## Results for crystals that contain nitrogen, effective electron mass, band gap and effective hole mass

Below are 14 crystals that contain nitrogen with their effective electron mass, band gap and effective hole mass. The values were calculated with LDA, using CP2K. Structure relaxation was done earlier, with PBEsol. The mean atomic mass in the table is not a calculated result. It follows from the formula.

| crystal | structure | electron mass (mₑ) | band gap (eV) | mean atomic mass (u) | hole mass (mₑ) |
|---|---|---|---|---|---|
| YSc2InN4 | R3m | 0.40 | 0.640 | 44 | 0.401 |
| Sc2InN3 | Cmcm | 0.53 | 1.242 | 41 | 0.428 |
| Sc2AlGaN4 | Cm | 0.39 | 0.894 | 30 | 0.436 |
| YAl4N5 | I4/m | 0.38 | 2.346 | 27 | 0.467 |
| Y3Sc2GaN6 | Cm | 0.22 | 0.306 | 43 | 0.480 |
| Y4InN5 | Immm | 0.25 | 0.607 | 54 | 0.487 |
| YSc2Al3N6 | Cm | 0.33 | 0.833 | 29 | 0.510 |
| AlGa4BN6 | P3m1 | 0.28 | 2.512 | 33 | 0.562 |
| Sc2In3B3N8 | Pm | 0.27 | 0.979 | 36 | 0.601 |
| GaAlN2 | Pmc2_1 | 0.25 | 3.047 | 31 | 0.607 |
| Al2InB2N5 | R3m | 0.52 | 1.020 | 26 | 0.693 |
| BN | wurtzite | 0.40 | 5.072 | 12 | 0.700 |
| Si3N4 | P6_3/m | 0.49 | 4.054 | 20 | 0.976 |
| Si5GeN8 | Pm | 0.51 | 3.971 | 23 | 1.028 |

On the whole, the mean atomic mass is lower where the band gap is larger. Compare Sc2InN3 with YSc2Al3N6: band gap 1.242 eV against 0.833 eV, mean atomic mass 41 u against 29 u. The band gap of Sc2InN3 is larger, and still its mean atomic mass is higher.